# Calculated ionisation energy, electron affinity and minimum direct gap of films that contain selenium

This table lists 12 films that contain selenium together with their ionisation energy, electron affinity and minimum direct gap, each computed with HSE06@PBE as implemented in GPAW. The calculations employ structures relaxed in advance with r2SCAN.

| crystal | crystal structure | film | ionisation energy (eV) | electron affinity (eV) | minimum direct gap (eV) |
|---|---|---|---|---|---|
| Pb2TeSe(001) | C2/m | 14.5 Å | 4.4 | 3.4 | 0.951 |
| ZrSe2(100) | Pca2_1 | 6.7 Å | 4.7 | 2.9 | 1.885 |
| Na2Se(110) | antifluorite | 4.8 Å | 5.0 | 2.1 | 3.010 |
| Ge2SnTe2Se(11-20) | P3m1 | 4.2 Å | 5.1 | 3.8 | 1.556 |
| Ge2TeSe(010) | Cm | 6.1 Å | 5.3 | 4.1 | 1.283 |
| GeSnSeS(11-20) | R3m | 6.0 Å | 5.3 | 4.0 | 1.750 |
| GeSnSe2(110) | Cmc2_1 | 4.2 Å | 5.7 | 4.0 | 1.851 |
| BaSe2(010) | C2/c | 4.8 Å | 5.8 | 3.6 | 2.365 |
| Li2Se(110) | antifluorite | 8.5 Å | 5.8 | 1.9 | 3.983 |
| Ca2TeSe(11-20) | R3m | 4.7 Å | 5.9 | 2.6 | 3.398 |
| Cd3TeSeS(100) | Imm2 | 8.7 Å | 5.9 | 4.0 | 1.883 |
| Mg3HgSe2S2(11-20) | P3m1 | 8.3 Å | 6.6 | 3.7 | 2.951 |

The minimum direct gap is largest for Li2Se(110), at 3.983 eV, and smallest for Pb2TeSe(001), at 0.951 eV. The minimum direct gap and the electron affinity broadly move in opposite directions: where the former is larger, the latter is usually smaller. Comparing Cd3TeSeS(100) with Pb2TeSe(001) illustrates a departure from the trend. With a minimum direct gap of 1.883 eV against 0.951 eV, Cd3TeSeS(100) might be expected to follow the pattern, yet its electron affinity of 4.0 eV is larger than the 3.4 eV found for Pb2TeSe(001). Among the 4 crystals that contain germanium, the mean minimum direct gap is 1.610 eV. The remaining crystals have a mean of 2.553 eV. Despite an almost identical minimum direct gap, at 3.010 eV for Na2Se(110) and 2.951 eV for Mg3HgSe2S2(11-20), the two crystals differ markedly in electron affinity: 2.1 eV against 3.7 eV.